# Table of volume per atom, density and maximum zone-centre phonon frequency without LO shift for crystals of space group Imm2

Volume per atom, density and maximum zone-centre phonon frequency without LO shift were calculated for 6 crystals of space group Imm2 with r2SCAN in VASP 6.6.1 and are collected below. Note on mean atomic mass: derived from the formula only.

```
crystal    volume per atom (Å³)  mean atomic mass (u)  density (g/cm³)  max. phonon at Γ, no LO shift (cm⁻¹)
Si2Ge                     20.89                  42.9            3.412                                   487
Si3Ge                     20.69                  39.2            3.148                                   499
In3SbAsP                  29.65                  95.4            5.340                                   289
Al3BiAs2                  25.58                  73.3            4.757                                   353
GaIn2SbP2                 26.58                  80.5            5.030                                   346
Al3Sb2As                  27.17                  66.6            4.068                                   346
```

The highest density belongs to In3SbAsP (5.340 g/cm³) and the lowest to Si3Ge (3.148 g/cm³). Sorted by mean atomic mass, the crystals fall in the same order as sorted by density. No exceptions.